The table lists longitudinal speed of sound, density, volume per atom and transverse speed of sound for 11 crystals of four elements. All values were calculated at the PBEsol level with VASP 6.6.1.

```
crystal             longitudinal speed of sound (km/s)  density (g/cm³)  volume per atom (Å³)  transverse speed of sound (km/s)
Cs3RbI2Br2 (I4mm)                                2.346              4.5                41.042                               1.3
CdHgTeSe (Pmm2)                                  3.075              6.9                31.460                               1.4
Ga2In2Sb3As (Pmm2)                               3.859              5.6                29.939                               2.1
Na2Sb2TeSe3 (Pm)                                 3.579              5.1                26.680                               2.0
Li2Ga2TeSe3 (C2)                                 3.605              4.4                24.487                               1.9
Al3In2As4P (Imm2)                                5.103              4.4                24.338                               2.8
MgZn2HgS4 (P3m1)                                 4.530              4.7                21.520                               2.2
Al2Cu2S3O (Pm)                                   5.845              4.1                14.913                               3.0
K2CaMgF6 (Fm-3m)                                 6.066              2.9                14.693                               3.4
Mg2HgC3N6 (C2/m)                                 5.502              4.3                11.788                               2.4
Hf2MoC2N (I4mm)                                  6.657             12.1                11.233                               3.9
```

Longitudinal speed of sound and transverse speed of sound tend to rise together across the table. Li2Ga2TeSe3 departs from the tendency relative to Na2Sb2TeSe3: longitudinal speed of sound 3.605 km/s against 3.579 km/s, transverse speed of sound 1.9 km/s against 2.0 km/s. Its transverse speed of sound is thus lower although its longitudinal speed of sound is higher. For the 3 entries that contain selenium, the mean transverse speed of sound is 1.8 km/s. It is 2.6 km/s for all other entries.